On the maximum shift of a host atom and maximum gap near the Fermi level of point defects in crystals that contain carbon

Calculations with PBEsol in the unnamed plane-wave code yield the maximum shift of a host atom and maximum gap near the Fermi level of 16 point defects in crystals that contain carbon, which the table collects.

```
crystal    crystal structure                                                                     defect  max. shift of a host atom (Å)  max. gap near the Fermi level (eV)
C                    diamond                                           H interstitial, cell of 55 atoms                           0.36                                1.11
HfSiC2                    Cm                          Hf-on-Si antisite (site 3 of 4), cell of 32 atoms                           0.28                                0.61
CaC2                  I4/mmm                                               Ca vacancy, cell of 47 atoms                           0.12                                1.14
GeC3                   P-4m2                                               Ge vacancy, cell of 31 atoms                           0.43                                1.37
TiSiC2                   R3m  Cu interstitial, −1% biaxial strain in the (0001) plane, cell of 65 atoms                           0.15                                1.13
Si2C3                    R3m                                  C vacancy (site 3 of 6), cell of 39 atoms                           0.54                                0.56
K2PdC2                 P-3m1                                           C interstitial, cell of 31 atoms                           1.58                                0.54
SiC                      R3m                                  C vacancy (site 5 of 5), cell of 69 atoms                           0.05                                1.48
Si4SnC5                  R3m                           C-on-Si antisite (site 4 of 4), cell of 30 atoms                           0.24                                0.25
ZnCdC2O6                 R-3                                                O vacancy, cell of 39 atoms                           0.57                                2.92
HfSi7C8                   Pm                           Si-on-C antisite (site 2 of 8), cell of 32 atoms                           0.35                                0.44
Si4GeSnC4                I-4                                        Si-on-Sn antisite, cell of 40 atoms                           0.22                                0.91
K2CO3                   C2/c                                  O vacancy (site 2 of 2), cell of 35 atoms                           0.31                                2.71
Y2CN2O2             P6_3/mmc                                           O interstitial, cell of 43 atoms                           0.96                                2.95
BC2N                  P222_1  N interstitial, −0.8% biaxial strain in the (010) plane, cell of 65 atoms                           0.60                                0.84
ScInCS                  P3m1                                                S vacancy, cell of 35 atoms                           0.14                                0.86
```

The maximum gap near the Fermi level ranges from 0.25 eV for the C-on-Si antisite in Si4SnC5 to 2.95 eV for the O interstitial in Y2CN2O2. Between maximum shift of a host atom and maximum gap near the Fermi level, the values in the table reveal no clear connection. A mean maximum gap near the Fermi level of 2.86 eV is found for the 3 crystals that contain oxygen, compared with 0.86 eV for the rest.